The table gives calculated values of the ionisation energy, electron affinity and minimum direct gap for 10 films that contain zinc. The calculations were done in SIESTA with PBE+D3(BJ). Before these calculations, the crystal structures were relaxed with PBE, which is another method.

\begin{tabular}{lrrrrr}
\hline
crystal & crystal structure & film & ionisation energy (eV) & electron affinity (eV) & minimum direct gap (eV) \\
\hline
MgZnO2(11-20) & R-3m & 6.1 Å & 4.7 & 3.80 & 0.926 \\
Mg2ZnCdO4(11-20) & R3m & 6.2 Å & 5.1 & 3.87 & 1.235 \\
MgZnSe2(10-10) & P6\_3mc & 10.8 Å & 5.8 & 3.90 & 1.909 \\
Zn4CdTeS4(11-20) & R3m & 8.0 Å & 5.6 & 3.63 & 1.928 \\
ZnCd2Se3(100) & I-4m2 & 4.3 Å & 5.8 & 3.56 & 2.209 \\
ZnCd2Te3(100) & I-4m2 & 4.6 Å & 5.4 & 3.13 & 2.226 \\
Mg2ZnTe2S(11-20) & P3m1 & 4.3 Å & 5.7 & 2.98 & 2.743 \\
ZnSiN2(010) & Pna2\_1 & 9.5 Å & 6.0 & 3.46 & 2.745 \\
ZnS(11-20) & R3m & 5.8 Å & 6.0 & 2.99 & 3.030 \\
Mg3ZnO4(110) & P4/mmm & 6.4 Å & 4.8 & 2.30 & 3.031 \\
\hline
\end{tabular}

Looking at the electron affinity, the two ends of the range are MgZnSe2(10-10) with 3.90 eV and Mg3ZnO4(110) with 2.30 eV. When the crystals are compared, those with a larger electron affinity usually show a smaller minimum direct gap, though there may be exceptions. MgZnSe2(10-10) and MgZnO2(11-20) go against this tendency. MgZnSe2(10-10) has the larger electron affinity of the two (3.90 eV against 3.80 eV), but its minimum direct gap (1.909 eV) is larger than that of MgZnO2(11-20) (0.926 eV).